**On the elastic constant C13, density and Young's modulus of crystals of space group I-4m2**

Each of the 11 crystals of space group I-4m2 in the table has been treated with PBEsol in VASP, and the elastic constant C13, density and Young's modulus given there are the results of these calculations.

```
crystal	C13 (GPa)	density (g/cm³)	Young's modulus (GPa)
Ga2In3P5	55.8	4.576	98
Al2GaP3	64.2	2.945	121
CaZn2O3	107.2	4.521	68
In5SbAs4	41.6	5.608	64
InB2AsP2	70.0	4.688	178
Al4GaSb2As3	47.7	4.253	88
Al2InP3	61.9	3.296	104
AlIn2Sb2P	40.8	4.969	68
Ga2InB2N5	162.7	6.010	325
AlGa2N3	151.1	5.215	277
ZnCd2Te3	37.5	5.815	44
```

At the upper end of the density values stands Ga2InB2N5 with 6.010 g/cm³. The lower end is held by Al2GaP3, with 2.945 g/cm³. Across these crystals, Young's modulus and density appear to vary independently of one another. Not all of these crystals need exist outside of calculation. Results of this kind leave open whether they can be made.